**Calculated band gap, formation energy and mean nearest-neighbour distance of crystals that contain oxygen**

Below are 10 crystals that contain oxygen with their band gap, formation energy and mean nearest-neighbour distance. All values are calculated, with PBEsol in GPAW.

```
crystal           band gap (eV)  formation energy (eV/atom)  mean nearest-neighbour distance (Å)
Mg2ZrTiO6 (Pmm2)          2.618                       −2.81                                 1.92
ZrHfSeO3 (Pmm2)           0.983                       −2.78                                 2.12
ZrSnO4 (P2_1/c)           2.667                       −2.59                                 2.07
Sr3SO2 (P-3m1)            2.163                       −2.50                                 2.67
ZrGeO3 (Amm2)             2.371                       −2.40                                 1.95
HfNbPb2O6 (I4mm)          0.000                       −2.28                                 2.13
YAgTeO (P3m1)             0.000                       −1.39                                 2.36
ZnCoO2 (Cm)               0.000                       −1.00                                 1.93
BaPt3O6 (Cmmm)            0.000                       −0.96                                 2.05
Ni3O4 (Fd-3m)             0.000                       −0.84                                 1.89
```

Crystals with a higher formation energy mostly have a smaller band gap. I note ZrGeO3 and ZrHfSeO3 as one departure from the rule. The formation energy of ZrGeO3 (−2.40 eV/atom) is higher than that of ZrHfSeO3 (−2.78 eV/atom), and still its band gap, 2.371 eV, is larger than 0.983 eV. A mean band gap of 2.160 eV is found for the 4 crystals that contain zirconium, against 0.360 eV for the remaining ones. The crystals Mg2ZrTiO6 and ZrHfSeO3 have nearly the same formation energy (−2.81 eV/atom and −2.78 eV/atom), but their band gap differs clearly: 2.618 eV against 0.983 eV.